The table lists density of states near the Fermi level and Fermi velocity for 18 crystals that contain copper, calculated with LDA in FLEUR MaX-R8.1. The calculations start from structures that had previously been relaxed with PBEsol. The mean atomic mass in the table comes from the formula of each crystal rather than from the calculations. Not every crystal in this set has necessarily been made, and some exist only on paper. Calculations of this kind cannot settle whether they can be.

| crystal | DOS within 0.2 eV of the Fermi level (states/eV per atom) | mean atomic mass (u) | mean Fermi velocity (×10⁵ m/s) |
|---|---|---|---|
| CuPd2Sn (P4/mmm) | 0.39 | 99 | 6.8 |
| LiCu2 (P6/mmm) | 0.28 | 45 | 9.8 |
| Cu2Rh (CdI2 type) | 0.79 | 77 | 3.9 |
| Ti2GaCu (I4/mmm) | 1.09 | 57 | 3.2 |
| TiAl2Cu (R3m) | 0.58 | 41 | 3.2 |
| ScCu2 (I4/mmm) | 0.39 | 57 | 5.0 |
| Cu2Au (antifluorite) | 0.28 | 108 | 8.8 |
| Cu2AgPd (P4/mmm) | 0.29 | 85 | 8.3 |
| NiCuIrRu (P4mm) | 0.87 | 104 | 3.4 |
| TiCuAg2 (P3m1) | 0.55 | 82 | 4.5 |
| AlCoCu (half-Heusler) | 0.83 | 50 | 3.1 |
| Cu3Pt (Imm2) | 0.40 | 96 | 6.2 |
| CuMo3 (Cu3Au type) | 0.58 | 88 | 6.2 |
| CrInFeCu (P4mm) | 1.16 | 72 | 1.6 |
| TaAlNiCu (P4mm) | 0.70 | 83 | 4.5 |
| TiAlCuPt (P4mm) | 0.73 | 83 | 3.5 |
| NiCu2Ag (R-3m) | 0.54 | 73 | 5.4 |
| Ti2NiCu (P4/mmm) | 1.41 | 54 | 2.3 |

Averaged over the 5 crystals that contain titanium, the density of states near the Fermi level is 0.87 states/eV per atom, while the remaining crystals average 0.58 states/eV per atom. On the whole, Fermi velocity and density of states near the Fermi level move in opposite directions here: where the Fermi velocity is higher, the density of states near the Fermi level is mostly lower.

The tendency does not hold for Cu2Rh and TiAl2Cu. Although the Fermi velocity of Cu2Rh is higher (3.9 ×10⁵ m/s compared with 3.2 ×10⁵ m/s), its density of states near the Fermi level of 0.79 states/eV per atom is higher than the 0.58 states/eV per atom of TiAl2Cu. Here, too, the tendency does not hold. For CuMo3, the Fermi velocity is higher than for ScCu2 (6.2 ×10⁵ m/s and 5.0 ×10⁵ m/s), whereas the density of states near the Fermi level is higher (0.58 states/eV per atom and 0.39 states/eV per atom).